## Computed maximum shift of a host atom and defect formation energy for cadmium interstitials

Using SevenNet and SevenNet-l3i5, we obtained the maximum shift of a host atom and defect formation energy of 6 cadmium interstitials, listed in the table that follows.

```
crystal	crystal structure	defect	max. shift of a host atom (Å)	defect formation energy (eV)
CdSnAs2	R-3m	Cd interstitial, cell of 29 atoms	0.556	0.485
CdAs2	I4_122	Cd interstitial, cell of 25 atoms	0.559	0.613
HfCdO3	R32	Cd interstitial, cell of 31 atoms	1.394	2.713
Mg2ZnCdO4	Pm	Cd interstitial, cell of 33 atoms	1.747	3.154
Ti2CdPb	I4/mmm	Cd interstitial, cell of 33 atoms	0.873	3.231
CdO	zinc blende	Cd interstitial, cell of 33 atoms	1.437	4.137
```

The maximum shift of a host atom is largest for the Cd interstitial in Mg2ZnCdO4 (1.747 Å) and smallest for the Cd interstitial in CdSnAs2 (0.556 Å). Crystals with a larger maximum shift of a host atom tend to have a higher defect formation energy as well, though not necessarily without exceptions. One exception is given by the Cd interstitial in HfCdO3 and the Cd interstitial in Ti2CdPb: the maximum shift of a host atom is larger for the Cd interstitial in HfCdO3 (1.394 Å) than for the Cd interstitial in Ti2CdPb (0.873 Å), while the defect formation energy is lower for the Cd interstitial in HfCdO3 (2.713 eV) than for the Cd interstitial in Ti2CdPb (3.231 eV).

Each defect is neutral, and its energy is defined for atoms exchanged with the pure elements.